# Crystals that contain gallium: volume per atom and band gap

Listed below are 9 crystals that contain gallium together with their volume per atom and band gap. All values were obtained from r2SCAN+D3(BJ) calculations performed in GPAW.

| crystal | volume per atom (Å³) | band gap (eV) |
|---|---|---|
| GaInO3 (R3c) | 10.985 | 2.4 |
| Al5GaAs3P3 (Pmm2) | 21.447 | 1.6 |
| Ga2SeS (R3m) | 23.033 | 1.7 |
| Ga2In2Se3S (Cm) | 26.070 | 1.1 |
| AlGaInP3 (P3m1) | 21.911 | 1.6 |
| Ga2O3 (R-3c) | 9.753 | 3.4 |
| AlGa3As3P (R3m) | 21.997 | 1.6 |
| Ga4SiGeSe2 (I-4) | 23.235 | 1.2 |
| Al2GaAs2P (I-4m2) | 21.822 | 1.7 |

In general, a larger band gap is accompanied by a smaller volume per atom, with some exceptions. One case that departs from this is Ga2SeS, whose band gap of 1.7 eV exceeds the 1.6 eV of Al5GaAs3P3, while its volume per atom of 23.033 Å³ is larger than the 21.447 Å³ of Al5GaAs3P3. Of the crystals listed, 3 contain selenium. Their mean volume per atom is 24.113 Å³, against 17.986 Å³ for the remainder.

These calculations do not indicate which of the crystals can actually be made. Some of the entries exist only on paper.